Crystals of space group Cmc2_1 that contain oxygen: calculated Young's modulus, refractive index and lattice parameter c

The table lists the Young's modulus, refractive index and lattice parameter c of 8 crystals of space group Cmc2_1 that contain oxygen, which we calculate with PBEsol in VASP.

```
crystal  Young's modulus (GPa)  long-wavelength refractive index  c (Å)
Li2SiO3                 124.91                               1.6   4.67
Si2N2O                  223.30                               1.8   4.87
Cu2SiO3                  50.86                               2.2   5.02
Li2SnO3                  70.36                               1.9   5.09
Ge2N2O                  145.12                               2.0   5.13
Ti2N2O                   76.13                               2.5   5.43
Si2P2O                   81.87                               2.8   5.80
Si2As2O                  68.32                               3.0   6.02
```

Si2As2O has the highest refractive index in the table, 3.0, and Li2SiO3 has the lowest refractive index, 1.6. In most cases, a higher refractive index goes with a larger lattice parameter c.

Cu2SiO3 and Li2SnO3 go against this tendency. The refractive index of Cu2SiO3 is higher (2.2 against 1.9), yet its lattice parameter c is smaller (5.02 Å against 5.09 Å). Going down the group in the series Si2N2O 1.8, Si2P2O 2.8, Si2As2O 3.0, the refractive index increases at every step.